# Computed density of states near the Fermi level and mean nearest-neighbour distance for a set of crystals that contain zirconium

This table contains calculated density of states near the Fermi level and mean nearest-neighbour distance for 8 crystals that contain zirconium. Method: SCAN. Code: VASP.

| crystal | DOS within 0.2 eV of the Fermi level (states/eV per atom) | mean nearest-neighbour distance (Å) |
|---|---|---|
| ZrRu3C (Pm-3m) | 0.3 | 2.20 |
| ZrTiCN (R3m) | 0.3 | 2.21 |
| ZrIr3 (Cu3Au type) | 0.6 | 2.77 |
| Zr2Ni (I4/mcm) | 0.9 | 2.70 |
| ZrHg3 (Cu3Au type) | 0.8 | 3.10 |
| Zr2HfTiN2 (Amm2) | 0.5 | 2.18 |
| ZrPtGe2 (Pmn2_1) | 0.4 | 2.56 |
| ZrNiRuSi2 (I-4m2) | 0.4 | 2.43 |

Crystals with a higher density of states near the Fermi level tend to have a larger mean nearest-neighbour distance. An exception is Zr2HfTiN2: its density of states near the Fermi level is higher than that of ZrTiCN (0.5 states/eV per atom against 0.3 states/eV per atom), yet its mean nearest-neighbour distance is smaller (2.18 Å against 2.21 Å). The mean nearest-neighbour distance is largest for ZrHg3 and smallest for Zr2HfTiN2, at 3.10 Å and 2.18 Å respectively.